**Band gap and refractive index computed for crystals of space group Fm-3m**

VASP was used to calculate band gap and refractive index at the PBEsol level for 12 crystals of space group Fm-3m, and the table reports the values obtained.

| crystal | band gap (eV) | long-wavelength refractive index |
|---|---|---|
| Cs3AlF6 | 6.484 | 1.53 |
| NaSbF6 | 5.016 | 1.32 |
| Cs2LiYCl6 | 4.849 | 1.75 |
| Cs2AlAgF6 | 3.356 | 1.61 |
| Ca2NbAlO6 | 3.010 | 2.16 |
| Cs2LiInCl6 | 2.868 | 1.79 |
| KLaHf2O6 | 2.808 | 2.22 |
| HfTiPb2O6 | 2.372 | 2.74 |
| KLiTa2O6 | 2.177 | 2.33 |
| BaTi2PbO6 | 1.832 | 2.78 |
| Na2PtCl6 | 1.551 | 1.90 |
| Cs2TaNbO6 | 1.523 | 2.65 |

Crystals with a higher refractive index mostly have a smaller band gap. Compare HfTiPb2O6 (refractive index 2.74, band gap 2.372 eV) with Na2PtCl6 (refractive index 1.90, band gap 1.551 eV). Here the crystal with the higher refractive index has the larger band gap. Another exception occurs for BaTi2PbO6 relative to Cs2TaNbO6. Refractive index: 2.78 for BaTi2PbO6, 2.65 for Cs2TaNbO6, so the refractive index of BaTi2PbO6 is higher. Band gap: 1.832 eV for BaTi2PbO6, 1.523 eV for Cs2TaNbO6, so the band gap of BaTi2PbO6 is larger.